Using the unnamed code with PBEsol, we calculated the density of states near the Fermi level and net spin moment per atom for 13 films that contain boron. The table shows what came out.

```json
[
  {"crystal": "Co3B(001)", "crystal structure": "Pnma", "film": "6.5 Å", "DOS within 0.2 eV of the Fermi level (states/eV per atom)": 1.153, "net moment per atom (μB)": 0.896},
  {"crystal": "Fe2CoNiB2(110)", "crystal structure": "Fmm2", "film": "3.6 Å", "DOS within 0.2 eV of the Fermi level (states/eV per atom)": 0.846, "net moment per atom (μB)": 0.952},
  {"crystal": "Fe2CoNi3B3(010)", "crystal structure": "–", "film": "8 Å, Co at the surface", "DOS within 0.2 eV of the Fermi level (states/eV per atom)": 0.826, "net moment per atom (μB)": 0.635},
  {"crystal": "FeCoB(110)", "crystal structure": "Fmmm", "film": "3.5 Å", "DOS within 0.2 eV of the Fermi level (states/eV per atom)": 0.826, "net moment per atom (μB)": 1.094},
  {"crystal": "FeNiB(010)", "crystal structure": "Ima2", "film": "10.0 Å", "DOS within 0.2 eV of the Fermi level (states/eV per atom)": 0.787, "net moment per atom (μB)": 0.780},
  {"crystal": "V2Mn5Fe3B10(100)", "crystal structure": "–", "film": "7 Å, V at the surface", "DOS within 0.2 eV of the Fermi level (states/eV per atom)": 0.689, "net moment per atom (μB)": 0.765},
  {"crystal": "FeCoB2(100)", "crystal structure": "Pmn2_1", "film": "4.5 Å", "DOS within 0.2 eV of the Fermi level (states/eV per atom)": 0.644, "net moment per atom (μB)": 0.349},
  {"crystal": "Zr3FeCo2B3C3(100)", "crystal structure": "–", "film": "10 Å, Fe at the surface", "DOS within 0.2 eV of the Fermi level (states/eV per atom)": 0.553, "net moment per atom (μB)": 0.136},
  {"crystal": "FeNiB2(010)", "crystal structure": "Amm2", "film": "5.7 Å", "DOS within 0.2 eV of the Fermi level (states/eV per atom)": 0.529, "net moment per atom (μB)": 0.213},
  {"crystal": "Mn5Fe3Ru2B10(100)", "crystal structure": "–", "film": "7 Å, Ru at the surface", "DOS within 0.2 eV of the Fermi level (states/eV per atom)": 0.467, "net moment per atom (μB)": 0.764},
  {"crystal": "Cr2Mo5B14(11-20)", "crystal structure": "–", "film": "11 Å, Cr at the surface", "DOS within 0.2 eV of the Fermi level (states/eV per atom)": 0.460, "net moment per atom (μB)": 0.181},
  {"crystal": "Mn5Fe3Os2B10(100)", "crystal structure": "–", "film": "7 Å, Os at the surface", "DOS within 0.2 eV of the Fermi level (states/eV per atom)": 0.452, "net moment per atom (μB)": 0.761},
  {"crystal": "MnFe2Ni3B6(010)", "crystal structure": "–", "film": "9 Å, Mn at the surface", "DOS within 0.2 eV of the Fermi level (states/eV per atom)": 0.445, "net moment per atom (μB)": 0.142}
]
```

On the whole, the net spin moment per atom goes up with the density of states near the Fermi level: where the density of states near the Fermi level is higher, the net spin moment per atom tends to be larger too. Not every pair fits. Zr3FeCo2B3C3(100) has a density of states near the Fermi level of 0.553 states/eV per atom and Mn5Fe3Os2B10(100) one of 0.452 states/eV per atom, so the density of states near the Fermi level of Zr3FeCo2B3C3(100) is higher, but the net spin moment per atom of Zr3FeCo2B3C3(100) is smaller: 0.136 μB, compared with 0.761 μB for Mn5Fe3Os2B10(100). The density of states near the Fermi level is almost identical for Cr2Mo5B14(11-20) and Mn5Fe3Os2B10(100), 0.460 states/eV per atom against 0.452 states/eV per atom, yet their net spin moments per atom differ clearly, 0.181 μB against 0.761 μB. Of the crystals in the table, FeCoB(110) has the largest net spin moment per atom, at 1.094 μB, and Zr3FeCo2B3C3(100) has the smallest net spin moment per atom, at 0.136 μB.